For 7 crystals that contain aluminium, unnamed-code calculations at the r2SCAN level give the densities of states near the Fermi level shown below. Structural relaxation used a different method, PBE+D3(BJ). Unlike the other columns, mean atomic mass is taken from the formula rather than calculated.

```
crystal      structure  mean atomic mass (u)  DOS within 0.2 eV of the Fermi level (states/eV per atom)
TaAlF5            Immm                 43.27                                                       0.94
AlAuI4            R-3m                121.93                                                       0.86
AlP3N4            Imm2                 21.99                                                       0.22
Hf2AlPd3Cl2      I-4m2                 96.77                                                       0.38
Ti2AlPd3Cl2      I-4m2                 64.11                                                       0.52
AlPd5I2         I4/mmm                101.61                                                       0.37
AlAuCl4           R-3m                 60.96                                                       0.89
```

Density of states near the Fermi level ranges from 0.22 states/eV per atom for AlP3N4 to 0.94 states/eV per atom for TaAlF5. In this table, mean atomic mass and density of states near the Fermi level show no clear relation. Mean density of states near the Fermi level: 0.42 states/eV per atom for the 3 crystals that contain palladium, 0.73 states/eV per atom for the rest.